We ran PBEsol calculations in VASP for 13 point defects in crystals that contain germanium, and the table shows the resulting defect formation energy and maximum gap near the Fermi level.

\begin{tabular}{lrrrr}
\hline
crystal & crystal structure & defect & defect formation energy (eV) & max. gap near the Fermi level (eV) \\
\hline
Si3GeO8 & Cmmm & Li interstitial, cell of 25 atoms & 2.69 & 3.7 \\
Si2GeN4 & R3m & N vacancy (site 3 of 4), cell of 27 atoms & 4.39 & 0.8 \\
Ge2SiN4 & Pm & Ge vacancy (site 4 of 4), cell of 27 atoms & 9.30 & 2.0 \\
Si5Ge3 & P3m1 & Ge-on-Si antisite (site 3 of 5), cell of 32 atoms & -0.07 & 0.2 \\
GeSn3O8 & Cmmm & H interstitial, cell of 25 atoms & 0.53 & 1.1 \\
TiPtGe & R3m & Ti vacancy, −0.5\% biaxial strain in the (111) plane, cell of 23 atoms & 4.34 & 0.5 \\
Ti2Pt2SiGe & R3m & Ti vacancy (site 1 of 2), cell of 23 atoms & 4.50 & 0.5 \\
GeTe & R3m & Te vacancy, cell of 31 atoms & 2.16 & 0.2 \\
SiGeSn2O8 & Pm & Sn-on-Ge antisite, cell of 48 atoms & 0.13 & 1.6 \\
Ge2SnN4 & Imma & Ge-on-Sn antisite, cell of 28 atoms & -0.77 & 0.8 \\
Ge3N4 & P6\_3/m & Ge-on-N antisite (site 2 of 2), cell of 28 atoms & 4.05 & 0.7 \\
Cs2Ge2I3Br3 & Cm & Br vacancy (next to 1 Ge), cell of 29 atoms & 2.74 & 0.3 \\
Si7Ge & Amm2 & Li interstitial, cell of 33 atoms & 0.06 & 0.4 \\
\hline
\end{tabular}

If you compare maximum gap near the Fermi level with defect formation energy row by row, no consistent trend shows up. The 3 crystals that contain oxygen have a mean maximum gap near the Fermi level of 2.1 eV. The others average 0.6 eV.

The defects are neutral, and their energies are for atoms exchanged with the pure elements.